**Table of crystals of space group I-42m with band gap, mean nearest-neighbour distance and density**

Below are 8 crystals of space group I-42m. Their band gap, mean nearest-neighbour distance and density were calculated with BEEF-vdW. The program was VASP. The mean atomic mass was not calculated. It is taken from the formula.

<table>
<tr><th>crystal</th><th>band gap (eV)</th><th>mean atomic mass (u)</th><th>mean nearest-neighbour distance (Å)</th><th>density (g/cm³)</th></tr>
<tr><td>AlGaIn2Te4</td><td>0.181</td><td>105</td><td>2.870</td><td>5.29</td></tr>
<tr><td>CdCu2SnSe4</td><td>0.000</td><td>84</td><td>2.525</td><td>5.35</td></tr>
<tr><td>AlGaIn2S4</td><td>0.329</td><td>57</td><td>2.493</td><td>3.83</td></tr>
<tr><td>In4CN2O</td><td>0.000</td><td>64</td><td>2.200</td><td>6.37</td></tr>
<tr><td>Hf3SnO8</td><td>3.620</td><td>65</td><td>2.042</td><td>9.38</td></tr>
<tr><td>HfSn3O8</td><td>1.618</td><td>55</td><td>2.040</td><td>7.71</td></tr>
<tr><td>Ga4CN2O</td><td>1.419</td><td>42</td><td>1.979</td><td>5.65</td></tr>
<tr><td>Al4CN2O</td><td>2.184</td><td>20</td><td>1.921</td><td>3.08</td></tr>
</table>

- The series Al4CN2O 2.184 eV, Ga4CN2O 1.419 eV, In4CN2O 0.000 eV replaces one element by the next one down the group. Each step lowers the band gap.
- As a rule, a larger band gap goes with a smaller mean nearest-neighbour distance in this table.
- The tendency does not hold for Hf3SnO8 and Ga4CN2O. The band gap of Hf3SnO8 is 3.620 eV, that of Ga4CN2O is 1.419 eV. The mean nearest-neighbour distance of Hf3SnO8 is 2.042 Å, that of Ga4CN2O is 1.979 Å, so it is larger for Hf3SnO8.
- Group the crystals by whether they contain indium. There are 3 that do, with a mean band gap of 0.170 eV. The others have a mean band gap of 1.768 eV.